**Computed net spin moment per atom and density of states near the Fermi level for crystals that contain sulfur**

For 7 crystals that contain sulfur, we calculated the net spin moment per atom and density of states near the Fermi level with r2SCAN, using Quantum ESPRESSO, and the results are collected in the table below. All structures had previously been relaxed with PBE+D3(BJ), a different method from the one used for the properties.

| crystal | structure | net moment per atom (μB) | DOS within 0.2 eV of the Fermi level (states/eV per atom) |
|---|---|---|---|
| RuS2 | CdI2 type | 0.44 | 0.763 |
| TaReS4 | P-6m2 | 0.00 | 0.680 |
| NbReS4 | P-6m2 | 0.09 | 0.534 |
| NbFeS4 | P-6m2 | 0.45 | 0.492 |
| NbMnS4 | P-6m2 | 0.57 | 0.385 |
| VWS4 | P-6m2 | 0.16 | 0.095 |
| VMoS4 | P-6m2 | 0.16 | 0.094 |

Of all the entries, RuS2 reaches the highest density of states near the Fermi level, 0.763 states/eV per atom, whereas VMoS4 shows the lowest, 0.094 states/eV per atom. The data give no clear sign that the net spin moment per atom depends on the density of states near the Fermi level in this set.